### Computed elastic constant C12, volume per atom and longitudinal speed of sound of crystals of space group P4/mmm

For 14 crystals of space group P4/mmm, the elastic constant C12, volume per atom and longitudinal speed of sound listed in the table are results of calculations carried out with UPET at the PET-OMat-S level.

```
crystal	C12 (GPa)	volume per atom (Å³)	longitudinal speed of sound (km/s)
In2CuSn	31	22.7	2.87
In4AuPd	37	23.6	3.16
LuPtSn2	104	21.6	3.42
NaLaSbI	38	35.2	3.48
Sc2Ga8Cu	39	17.4	4.27
TiAlAg2	78	16.9	4.47
Co2Pd5Pt	129	14.4	4.50
MnFeW2	203	13.6	4.59
HfZn2Al	80	16.5	4.62
Mn3FeNi4	69	12.0	5.28
Ni3PtRu4	179	12.9	5.67
TiAl2Co4W	116	12.7	5.95
Al5Ni3Cu2	125	12.5	6.15
TiAl6W	111	15.4	6.57
```

On the whole, the longitudinal speed of sound and the volume per atom move in opposite directions: where the longitudinal speed of sound is higher, the volume per atom is usually smaller. One departure from the trend concerns TiAl6W and Mn3FeNi4. Although the longitudinal speed of sound of TiAl6W is higher, at 6.57 km/s compared with 5.28 km/s, its volume per atom is larger, 15.4 Å³ against 12.0 Å³. At one end of the range of volumes per atom stands NaLaSbI with 35.2 Å³, at the other Mn3FeNi4 with 12.0 Å³.